# Formation energy, effective electron mass and mean nearest-neighbour distance in crystals that contain titanium

The table holds calculated formation energy, effective electron mass and mean nearest-neighbour distance. It covers 11 crystals that contain titanium. The calculations used revPBE in SIESTA. A calculated result says nothing about synthesis. Some of these crystals are known only on paper.

| crystal | structure | formation energy (eV/atom) | electron mass (mₑ) | mean nearest-neighbour distance (Å) |
|---|---|---|---|---|
| TiSiO4 | C2 | -2.78 | 2.57 | 1.7160 |
| BaTi3Pb2O9 | P3m1 | -2.50 | 1.85 | 2.0275 |
| LaTi2TaO8 | I-4m2 | -2.99 | 1.10 | 1.9036 |
| ZrTi2Pb3O9 | P4/mmm | -2.34 | 0.77 | 2.1608 |
| Ti2SnPb3O9 | P4/mmm | -1.93 | 0.75 | 2.1622 |
| Ti2SiPb3O9 | P4/mmm | -2.11 | 0.66 | 2.0806 |
| BaSrZrTiO6 | Pmmm | -3.17 | 0.63 | 2.1965 |
| BaCa2Ti3O9 | Cmmm | -3.06 | 0.58 | 2.1220 |
| Li2TiWO6 | P4/m | -2.39 | 0.49 | 2.0105 |
| SrTiSnPbO6 | F-43m | -2.22 | 0.42 | 2.1683 |
| Ba2TiPbO6 | Fm-3m | -2.32 | 0.34 | 2.2173 |

- There is a negative tendency. Where the effective electron mass is larger, the mean nearest-neighbour distance is mostly smaller.
- Compare ZrTi2Pb3O9 and Li2TiWO6. The effective electron mass of ZrTi2Pb3O9 is larger: 0.77 mₑ against 0.49 mₑ. But its mean nearest-neighbour distance is larger: 2.1608 Å against 2.0105 Å.
- Ti2SnPb3O9 and BaCa2Ti3O9 form a further exception. With 0.75 mₑ, Ti2SnPb3O9 has a larger effective electron mass than BaCa2Ti3O9 with 0.58 mₑ. But the mean nearest-neighbour distance of Ti2SnPb3O9 is larger: 2.1622 Å for Ti2SnPb3O9, 2.1220 Å for BaCa2Ti3O9.
- The largest effective electron mass belongs to TiSiO4, at 2.57 mₑ. The smallest effective electron mass belongs to Ba2TiPbO6, at 0.34 mₑ.